**Computed volume per atom, density and lattice parameter b of crystals of space group P1 that contain tellurium**

For 9 crystals of space group P1 that contain tellurium, volume per atom, density and lattice parameter b were calculated with SevenNet-0 in SevenNet and are tabulated below.

| crystal | volume per atom (Å³) | density (g/cm³) | b (Å) |
|---|---|---|---|
| Cd10Hg2Te10SeS | 35.03 | 5.753 | 9.248 |
| Ga2CuAgTe3Se | 28.42 | 5.643 | 6.160 |
| Ga2CuAgTeSe3 | 25.58 | 5.480 | 5.972 |
| Al2CuAgTe4 | 29.88 | 5.111 | 7.603 |
| Li3TaTe4O12 | 14.78 | 5.078 | 6.642 |
| Cd4TeSeS2 | 29.47 | 5.074 | 7.559 |
| LiCuAgTeS3I | 24.86 | 4.418 | 5.889 |
| AlGa3Te2Se2S2 | 28.66 | 4.134 | 7.252 |
| Al3GaTe2Se2S2 | 28.48 | 3.662 | 7.370 |

Where the volume per atom is larger, the lattice parameter b is usually larger too. One departure: Ga2CuAgTeSe3 exceeds Li3TaTe4O12 in volume per atom (25.58 Å³ against 14.78 Å³), while its lattice parameter b of 5.972 Å is smaller than the 6.642 Å of Li3TaTe4O12. The lattice parameter b ranges from 5.889 Å for LiCuAgTeS3I to 9.248 Å for Cd10Hg2Te10SeS. The 4 crystals that contain copper have a mean lattice parameter b of 6.406 Å, against 7.614 Å for the rest.